## Maximum atomic spin moment and gap between filled and empty levels of point defects in crystals that contain silicon from calculation

The following table gives maximum atomic spin moment and gap between filled and empty levels for 6 point defects in crystals that contain silicon. The values were obtained with optB88-vdW, as implemented in SIESTA. The crystal structures were relaxed beforehand with r2SCAN.

| crystal | crystal structure | defect | max. spin moment of an atom (μB) | gap between filled and empty levels (eV) |
|---|---|---|---|---|
| Si3Ge2SnN8 | Pm | Cr-doped, cell of 28 atoms | 1.78 | 0.74 |
| La2Si2O7 | P2_1/m | N-doped, cell of 44 atoms | 0.86 | 0.61 |
| Si3N4 | Fd-3m | 3.12% C | 0.43 | 0.00 |
| Cd2SiGeO6 | R3 | Cd-on-Ge antisite, cell of 40 atoms | 0.21 | 0.38 |
| Si3GeO8 | C2 | Al-doped, cell of 24 atoms | 0.18 | 0.02 |
| ZrSiO4 | I4_1/a | In-doped, cell of 60 atoms | 0.08 | 0.00 |

The gap between filled and empty levels and the maximum atomic spin moment tend to rise together: a larger gap between filled and empty levels usually comes with a larger maximum atomic spin moment. Al-doped Si3GeO8 does not follow this tendency: its gap between filled and empty levels is larger than that of Si3N4 with 3.12% C (0.02 eV compared with 0.00 eV), yet its maximum atomic spin moment is smaller (0.18 μB compared with 0.43 μB).